# Maximum atomic spin moment and maximum gap near the Fermi level of point defects in crystals that contain sulfur

The maximum atomic spin moment and maximum gap near the Fermi level shown for these 13 point defects in crystals that contain sulfur come from PBE calculations run in the unnamed plane-wave code.

```
crystal      crystal structure                            defect  max. spin moment of an atom (μB)  max. gap near the Fermi level (eV)
Pt4Se7S                      –  V-doped, sheet, cell of 24 atoms                             0.956                                0.56
La4MgS6O                P6_3mc        Bi-doped, cell of 48 atoms                             0.148                                1.80
Ca2CdHgS4                 P3m1                           6.25% P                             0.430                                0.23
CrAl3Cd2S8                R-3m  N interstitial, cell of 29 atoms                             2.623                                0.73
WSeS                         –  P-doped, sheet, cell of 36 atoms                             0.171                                1.35
MgCdS2                    P3m1        As-doped, cell of 36 atoms                             0.263                                1.30
Mg2ZnSe2S                I-4m2                            20% As                             0.309                                1.35
MgZnCd2S2O2               Amm2      Cd vacancy, cell of 31 atoms                             0.236                                1.35
Ga2TeS2                 I4_1md        Ge-doped, cell of 30 atoms                             0.165                                0.76
KCrP2S7                     C2  S interstitial, cell of 34 atoms                             2.598                                1.08
BeS                zinc blende      Be vacancy, cell of 53 atoms                             0.185                                2.77
Mg4Te3S                   P3m1  H interstitial, cell of 33 atoms                             0.318                                0.62
MnS                       R-3m        Fe-doped, cell of 28 atoms                             4.075                                0.23
```

Of the crystals listed, Fe-doped MnS has the largest maximum atomic spin moment, at 4.075 μB, and Bi-doped La4MgS6O the smallest, at 0.148 μB. Crystals with a larger maximum gap near the Fermi level tend to have a smaller maximum atomic spin moment, though not in every case. Compared with Ge-doped Ga2TeS2, Mg2ZnSe2S with 20% As has the larger maximum gap near the Fermi level (1.35 eV against 0.76 eV) and still the larger maximum atomic spin moment (0.309 μB against 0.165 μB). Crystals that contain magnesium, 5 in number, average 0.255 μB in maximum atomic spin moment. The remaining ones average 1.400 μB.